**Computed bulk moduli for crystals that contain antimony**

Using LDA as implemented in the unnamed code, we obtain the bulk moduli of 13 crystals that contain antimony, shown in the table. The mean atomic mass follows from the formula alone and is not a result of the calculations.

<table>
<tr><th>crystal</th><th>structure</th><th>bulk modulus (GPa)</th><th>mean atomic mass (u)</th></tr>
<tr><td>AuSb2</td><td>Pa-3</td><td>93</td><td>147</td></tr>
<tr><td>TaSb2</td><td>C2/m</td><td>117</td><td>141</td></tr>
<tr><td>In3SbTe2</td><td>Immm</td><td>56</td><td>120</td></tr>
<tr><td>SnSb</td><td>Pm-3m</td><td>64</td><td>120</td></tr>
<tr><td>RuSb2</td><td>Pnnm</td><td>136</td><td>115</td></tr>
<tr><td>PdSb</td><td>P6_3/mmc</td><td>131</td><td>114</td></tr>
<tr><td>ZnSnSb2</td><td>P-4m2</td><td>52</td><td>107</td></tr>
<tr><td>ZnSnSb2</td><td>I-42d</td><td>52</td><td>107</td></tr>
<tr><td>In2SbAs</td><td>R3m</td><td>52</td><td>107</td></tr>
<tr><td>GaSb</td><td>Immm</td><td>66</td><td>96</td></tr>
<tr><td>NiSb</td><td>NiAs type</td><td>140</td><td>90</td></tr>
<tr><td>Cu2Sb</td><td>P4/nmm</td><td>119</td><td>83</td></tr>
<tr><td>AlSb</td><td>zinc blende</td><td>56</td><td>74</td></tr>
</table>

Although the bulk modulus of TaSb2 (117 GPa) is close to that of Cu2Sb (119 GPa), the two differ clearly in mean atomic mass, with 141 u and 83 u. We find no clear connection between the bulk modulus and the mean atomic mass of these crystals. Crystals that contain tin, 3 in number, reach a mean bulk modulus of 56 GPa, while the others reach 97 GPa.